## Lattice thermal conductivity at 300 K, mean nearest-neighbour distance and maximum zone-centre phonon frequency without LO shift in crystals that contain gallium

The table lists the lattice thermal conductivity at 300 K, mean nearest-neighbour distance and maximum zone-centre phonon frequency without LO shift of 9 crystals that contain gallium, calculated with r2SCAN in the unnamed code.

```
crystal             lattice thermal conductivity at 300 K (W/(m K))  mean nearest-neighbour distance (Å)  max. phonon at Γ, no LO shift (cm⁻¹)
AlGaBi2 (I-42d)                                                19.8                               2.7525                                   288
GaIn3Sb4 (Pmm2)                                                11.7                               2.7510                                   202
GaIn2SbAs2 (I-4m2)                                             10.0                               2.6103                                   232
GaInSbP (P3m1)                                                  8.9                               2.5651                                   312
Ga3InSb2As2 (P3m1)                                             18.1                               2.5646                                   246
AlGa2InP4 (Amm2)                                               37.2                               2.3865                                   416
Al3Ga2InP6 (P3m1)                                              37.1                               2.3838                                   468
GaIn3Cd2O8 (R-3m)                                              12.7                               2.0967                                   625
Ga2O3 (P6_3/mmc)                                                6.4                               1.9424                                   717
```

For most crystals, the higher the maximum zone-centre phonon frequency without LO shift, the smaller the mean nearest-neighbour distance. Compare AlGaBi2 and GaIn2SbAs2. With 288 cm⁻¹, the maximum zone-centre phonon frequency without LO shift of AlGaBi2 is higher than the 232 cm⁻¹ of GaIn2SbAs2, yet its mean nearest-neighbour distance, 2.7525 Å, is larger than 2.6103 Å. The mean nearest-neighbour distance ranges from 1.9424 Å for Ga2O3 to 2.7525 Å for AlGaBi2.